Calculated formation energy and density for 8 crystals of space group P2_13 are given in the table. The calculations used PBE as implemented in VASP 6.6.1.

```
crystal  formation energy (eV/atom)  density (g/cm³)
AlNi                          -0.64              5.7
FeSi                          -0.51              6.3
WGe                            0.13             13.6
PdGe                          -0.35              9.2
GaHO2                         -1.43              5.5
Al2AsP                        -0.39              3.3
NiSi                          -0.41              6.2
RuGe                          -0.26              9.8
```

GaHO2 shows the lowest formation energy (-1.43 eV/atom), and WGe the highest (0.13 eV/atom). As a rule, though not without exceptions, a higher formation energy goes together with a higher density in this table. Compare Al2AsP with AlNi. The formation energy is -0.39 eV/atom for Al2AsP and -0.64 eV/atom for AlNi, so it is higher for Al2AsP, yet the density of Al2AsP, 3.3 g/cm³, is lower than the 5.7 g/cm³ of AlNi. For the 3 crystals that contain germanium, the formation energy averages -0.16 eV/atom. The remaining crystals average -0.68 eV/atom.